### Distance to the site's neighbours and change in volume per atom of point defects in crystals that contain tellurium

For 10 point defects in crystals that contain tellurium, the distance to the site's neighbours and change in volume per atom were calculated with PET-MAD-S 1.6 in UPET 0.3.1 and collected in the table below.

| crystal | crystal structure | defect | mean distance to neighbours (Å) | change in volume (%) |
|---|---|---|---|---|
| MgCd6Te6Se | Cm | 8.33% In | 2.76 | 0.475 |
| Cd2TeSe | R3m | P-doped, −2.4% biaxial strain in the (0001) plane, cell of 28 atoms | 2.48 | -1.462 |
| ZnCdTeSe | Cm | 8.33% Al | 2.58 | 0.421 |
| HgZnTe2 | R3m | 12.5% In | 2.81 | 0.278 |
| CdHgTeSe | P3m1 | Ga-doped, cell of 36 atoms | 2.61 | -0.842 |
| Zn2Cd4Te3Se3 | Cm | 8.33% Al | 2.51 | -0.884 |
| PdTe2 | CdI2 type | 25% Mo, −1% biaxial strain in the (0001) plane | 2.73 | 5.035 |
| Cs2Te3 | Cmc2_1 | 8.33% Ba | 3.72 | -2.574 |
| ScTe | NiAs type | 5.56% S, +1% biaxial strain in the (0001) plane | 2.65 | -0.918 |
| In4Te3 | R-3m | As-doped, cell of 28 atoms | 3.02 | -0.027 |

Cs2Te3 with 8.33% Ba showed the largest distance to the site's neighbours in the table (3.72 Å), while the smallest distance to the site's neighbours, 2.48 Å, was found for P-doped Cd2TeSe. Between the distance to the site's neighbours and the change in volume per atom, the table revealed no consistent tendency. The 5 crystals that contain selenium had a mean distance to the site's neighbours of 2.59 Å, the others a mean of 2.99 Å.